The following table contains the minimum direct gaps of 12 crystals of two elements. None of the values are measured. They were obtained from calculations with HSEsol in the unnamed code. Before these calculations, the structures had been relaxed with PBEsol. The mean atomic mass needs no calculation, since it is determined by the formula of each crystal.

```
crystal    structure  minimum direct gap (eV)  mean atomic mass (u)
HgS         P6_3/mmc                      0.3                 116.3
Si5Sn7            C2                      0.8                  80.9
Sn3N4          I-43d                      1.3                  58.9
Cu2O           Pn-3m                      2.0                  47.7
GaP      zinc blende                      2.8                  50.3
SnO2            Pbca                      2.9                  50.2
Co3O4          Fd-3m                      3.0                  34.4
ZnO        rock salt                      3.8                  40.7
Si3N4          Fd-3m                      4.7                  20.0
ZrO2        fluorite                      5.3                  41.1
ZrO2          Pca2_1                      5.6                  41.1
ZrO2            Pnma                      5.9                  41.1
```

- The mean atomic mass and the minimum direct gap tend to move in opposite directions: most crystals with a higher mean atomic mass have a smaller minimum direct gap.
- Not every pair follows this rule. With 41.1 u against 34.4 u, ZrO2 (fluorite) has a higher mean atomic mass than Co3O4, but its minimum direct gap is larger: 5.3 eV compared with 3.0 eV.
- Of the crystals listed, 3 contain zirconium. Their mean minimum direct gap is 5.6 eV, while the mean for all others is 2.4 eV.
- The largest minimum direct gap in the table belongs to ZrO2 (Pnma) (5.9 eV), while HgS has the smallest (0.3 eV).